For 11 crystals of three elements, the elastic constant C33, minimum optical phonon frequency and bulk modulus were calculated with SevenNet-0 in SevenNet 0.13.0 and are given in the table.

<table>
<tr><th>crystal</th><th>C33 (GPa)</th><th>min. optical phonon at Γ (cm⁻¹)</th><th>bulk modulus (GPa)</th></tr>
<tr><td>Mn2CdO4 (I4_1/a)</td><td>155.6</td><td>110</td><td>132.2</td></tr>
<tr><td>VMnSb2 (P-3m1)</td><td>110.9</td><td>105</td><td>86.3</td></tr>
<tr><td>Mn3Fe3Ni2 (P4mm)</td><td>340.8</td><td>105</td><td>265.0</td></tr>
<tr><td>Mn2Co3Ni3 (P4mm)</td><td>127.4</td><td>104</td><td>106.2</td></tr>
<tr><td>ZnCuO2 (P-4m2)</td><td>144.3</td><td>96</td><td>135.6</td></tr>
<tr><td>Al2TeC (R3m)</td><td>29.0</td><td>85</td><td>31.7</td></tr>
<tr><td>YTaO4 (I4_1md)</td><td>357.6</td><td>68</td><td>170.5</td></tr>
<tr><td>Hf4WC5 (R-3m)</td><td>389.1</td><td>57</td><td>269.5</td></tr>
<tr><td>TaNbP2 (P-3m1)</td><td>246.8</td><td>53</td><td>167.2</td></tr>
<tr><td>LaAuSi (I4_1md)</td><td>124.0</td><td>49</td><td>89.2</td></tr>
<tr><td>Mg4Ta2Se9 (P-3c1)</td><td>75.2</td><td>23</td><td>50.8</td></tr>
</table>

Where the bulk modulus is higher, the elastic constant C33 is usually higher too. This does not hold for Mn3Fe3Ni2 and YTaO4. The bulk modulus of Mn3Fe3Ni2 is higher, 265.0 GPa against 170.5 GPa, while its elastic constant C33 is lower, 340.8 GPa against 357.6 GPa. Among the crystals listed, the bulk modulus is highest for Hf4WC5 at 269.5 GPa and lowest for Al2TeC at 31.7 GPa.